### Crystals of space group P2_1/c: mean nearest-neighbour distance, band gap and density

Here are 9 crystals of space group P2_1/c. The columns show mean nearest-neighbour distance, band gap and density. These are calculated values. The method is PBEsol, and the program is CP2K 2026.2.

\begin{tabular}{lrrr}
\hline
crystal & mean nearest-neighbour distance (Å) & band gap (eV) & density (g/cm³) \\
\hline
WSe3 & 2.41 & 0.00 & 7.670 \\
CoSb2 & 2.54 & 0.00 & 8.178 \\
RhSi & 2.42 & 0.00 & 8.265 \\
IrCS4 & 1.91 & 0.00 & 5.210 \\
TaMoO4 & 1.99 & 0.00 & 8.392 \\
CaBiO3 & 2.21 & 0.68 & 6.663 \\
LaCuS2 & 2.45 & 1.03 & 5.497 \\
BaMgTe4 & 2.96 & 1.05 & 5.155 \\
CaMgTe4 & 2.88 & 1.25 & 4.901 \\
\hline
\end{tabular}

Compare the band gap with the mean nearest-neighbour distance. Crystals with a larger band gap mostly have a larger mean nearest-neighbour distance too. This is a tendency, not a rule. CaBiO3 and CoSb2 break this trend. CaBiO3 has the larger band gap of the two, 0.68 eV against 0.00 eV. Yet its mean nearest-neighbour distance is smaller: 2.21 Å against 2.54 Å. Among these crystals, BaMgTe4 has the largest mean nearest-neighbour distance. IrCS4 has the smallest one.